The following table holds bulk modulus, elastic constant C13 and band gap of 10 crystals that contain oxygen, as computed with PBE in the unnamed plane-wave code. The column of mean atomic mass comes from the chemical formula alone.

| crystal | structure | mean atomic mass (u) | bulk modulus (GPa) | C13 (GPa) | band gap (eV) |
|---|---|---|---|---|---|
| TiNbO4 | P-42_1m | 34.13 | 206.88 | 147 | 0.00 |
| ZrO2 | I4_1/amd | 41.07 | 172.51 | 134 | 3.90 |
| Zn4SiGeSn2O12 | R3 | 39.58 | 187.87 | 113 | 1.48 |
| Ba3ZrHf2O9 | P-3m1 | 66.95 | 153.31 | 95 | 3.45 |
| ZnCuO2 | P3m1 | 40.23 | 128.06 | 93 | 0.00 |
| ScZn4InO7 | P6_3/mmc | 41.02 | 134.34 | 82 | 1.24 |
| K2RuMoO6 | P4/mmm | 37.12 | 170.77 | 72 | 0.00 |
| Ba2MoGeO6 | P4/mmm | 53.92 | 111.08 | 59 | 0.00 |
| ScPO4 | I-4 | 23.32 | 47.30 | 42 | 5.15 |
| KBa4P3O | I4/mcm | 77.48 | 30.44 | 18 | 1.28 |

Among these crystals, TiNbO4 shows the highest elastic constant C13 (147 GPa), while KBa4P3O shows the lowest (18 GPa). We see a general tendency for a higher elastic constant C13 to go with a higher bulk modulus. Compare ZnCuO2 with K2RuMoO6: the elastic constant C13 of ZnCuO2 is higher (93 GPa against 72 GPa), and still its bulk modulus is lower, at 128.06 GPa against 170.77 GPa. The 3 crystals that contain barium have a mean elastic constant C13 of 57 GPa. The others average 98 GPa.